### Exercise on crystals of space group P-4m2: heat capacity at 300 K and lattice parameter a

Using UPET at the PET-OMAD-S level, we computed the heat capacity at 300 K and lattice parameter a of 18 crystals of space group P-4m2. The table collects these results.

<table>
<tr><th>crystal</th><th>isobaric heat capacity at 300 K (J/(K·mol of atoms))</th><th>a (Å)</th></tr>
<tr><td>TiSiC2</td><td>16.47</td><td>3.185</td></tr>
<tr><td>MgZnO2</td><td>19.36</td><td>3.248</td></tr>
<tr><td>ScAlN2</td><td>17.36</td><td>3.260</td></tr>
<tr><td>ZnCdO2</td><td>20.87</td><td>3.360</td></tr>
<tr><td>GaBP2</td><td>19.25</td><td>3.468</td></tr>
<tr><td>ScInN2</td><td>19.28</td><td>3.483</td></tr>
<tr><td>Be2SeS</td><td>19.11</td><td>3.527</td></tr>
<tr><td>InBAs2</td><td>21.85</td><td>3.726</td></tr>
<tr><td>AlGa3P4</td><td>21.70</td><td>3.852</td></tr>
<tr><td>MgZnS2</td><td>22.31</td><td>3.883</td></tr>
<tr><td>In2AsN</td><td>22.25</td><td>3.901</td></tr>
<tr><td>Zn4Se3S</td><td>23.52</td><td>3.935</td></tr>
<tr><td>GaInP2</td><td>22.43</td><td>3.989</td></tr>
<tr><td>Ga3InAs4</td><td>23.57</td><td>4.075</td></tr>
<tr><td>MgZnSe2</td><td>23.43</td><td>4.076</td></tr>
<tr><td>MgZnTe2</td><td>23.87</td><td>4.401</td></tr>
<tr><td>ZnCdTe2</td><td>24.31</td><td>4.427</td></tr>
<tr><td>ZnCd3Te4</td><td>24.35</td><td>4.507</td></tr>
</table>

Crystals with a larger lattice parameter a mostly have a higher heat capacity at 300 K as well, although this is a tendency rather than a strict rule. Be2SeS and MgZnO2 go against this. The lattice parameter a is larger for Be2SeS (3.527 Å) than for MgZnO2 (3.248 Å), whereas the heat capacity at 300 K of Be2SeS, 19.11 J/(K·mol of atoms), is lower than that of MgZnO2, 19.36 J/(K·mol of atoms). Of the crystals in the table, ZnCd3Te4 has the highest heat capacity at 300 K, 24.35 J/(K·mol of atoms), and TiSiC2 has the lowest, 16.47 J/(K·mol of atoms). The 3 crystals that contain tellurium have a mean heat capacity at 300 K of 24.18 J/(K·mol of atoms), the others one of 20.85 J/(K·mol of atoms).